### Table of density and volume per atom for crystals that contain scandium

For 18 crystals that contain scandium, the table gives the density and volume per atom as calculated in SIESTA at the vdW-DF-C09 level. Unlike the other columns, the mean atomic mass is fixed by the formula alone.

```
crystal              density (g/cm³)  volume per atom (Å³)  mean atomic mass (u)
ScS (rock salt)                3.718                  17.2                 38.51
ScSb3Te5Se (Pm)                6.061                  30.9                112.72
Sc2Ge2O5 (P-3m1)               4.529                  12.8                 35.02
ScAu4 (I4/m)                  15.859                  17.4                166.57
ScAgBr4 (P2/m)                 4.769                  27.4                 78.74
Sc2Se3 (R-3m)                  4.627                  23.5                 65.37
KScO2 (R-3m)                   3.582                  13.4                 29.01
Sc2GeSb2Se7 (P-3m1)            5.290                  25.1                 79.90
Cs2ScAgCl6 (Fm-3m)             3.907                  26.8                 63.13
YSc2In2N5 (I4mm)               6.290                  12.6                 47.85
ScTaPb2O6 (Fm-3m)              9.147                  13.4                 73.63
Sc2GaN3 (P-3m1)                5.220                  10.7                 33.61
ScBN2 (R3m)                    3.525                   9.9                 20.95
ScIn3 (Cu3Au type)             7.236                  22.3                 97.35
KScNb2O6 (I-42m)               5.053                  12.0                 36.59
Cs2ScAgCl6 (P4/mmm)            3.877                  27.0                 63.13
YScIn2N4 (P2/m)                6.792                  12.8                 52.44
Sc2GaInO6 (P-3m1)              5.001                  12.3                 37.04
```

The volume per atom ranges from 9.9 Å³ for ScBN2 to 30.9 Å³ for ScSb3Te5Se. The volume per atom and the mean atomic mass tend to rise together: a larger volume per atom usually comes with a higher mean atomic mass.

The tendency does not hold for Cs2ScAgCl6 (P4/mmm) and ScAu4. Although Cs2ScAgCl6 (P4/mmm) has a larger volume per atom (27.0 Å³ against 17.4 Å³), its mean atomic mass of 63.13 u is lower than the 166.57 u of ScAu4. KScO2 and Sc2GaInO6 also go against the tendency. With 13.4 Å³, KScO2 has a larger volume per atom than Sc2GaInO6 with 12.3 Å³. Its mean atomic mass is nevertheless lower: 29.01 u against 37.04 u. ScS and ScAu4 have nearly the same volume per atom, 17.2 Å³ and 17.4 Å³, but clearly different mean atomic masses: 38.51 u and 166.57 u.